Minimum direct gap and formation energy of crystals that contain bromine

Each row is one of 13 crystals that contain bromine. The columns give the minimum direct gap and formation energy. These are calculated values, obtained with PBE in VASP 6.6.1.

| crystal | structure | minimum direct gap (eV) | formation energy (eV/atom) |
|---|---|---|---|
| CsAuBr3 | I4/mmm | 0.8 | -0.996 |
| In3BrCl2 | P-6m2 | 1.3 | -0.781 |
| Cs2GaTlBr3F3 | R3m | 1.5 | -1.649 |
| CsRbBr8 | Pc | 2.1 | -0.897 |
| Cs2ScInBr6 | Fm-3m | 2.4 | -1.673 |
| Li6Br3N | I4/m | 2.4 | -1.131 |
| CsSn2Br5 | I4/mcm | 2.6 | -1.156 |
| CsSnPbBr5 | Fmmm | 2.7 | -1.206 |
| CsPb2Br5 | I4/mcm | 3.2 | -1.262 |
| Li3AgBrCl3 | I4mm | 3.2 | -1.425 |
| Na4Br3Cl | Pm-3m | 4.3 | -1.687 |
| CsBa2Br5 | I4/mcm | 4.4 | -2.198 |
| Na3BrCl2 | Immm | 4.4 | -1.766 |

In most cases, the formation energy is lower where the minimum direct gap is larger. This is a tendency, not a rule. The trend does not hold for CsSn2Br5 and Cs2GaTlBr3F3. Minimum direct gap: 2.6 eV for CsSn2Br5, 1.5 eV for Cs2GaTlBr3F3. Formation energy: -1.156 eV/atom for CsSn2Br5, -1.649 eV/atom for Cs2GaTlBr3F3. So CsSn2Br5 has the larger minimum direct gap, but its formation energy is higher.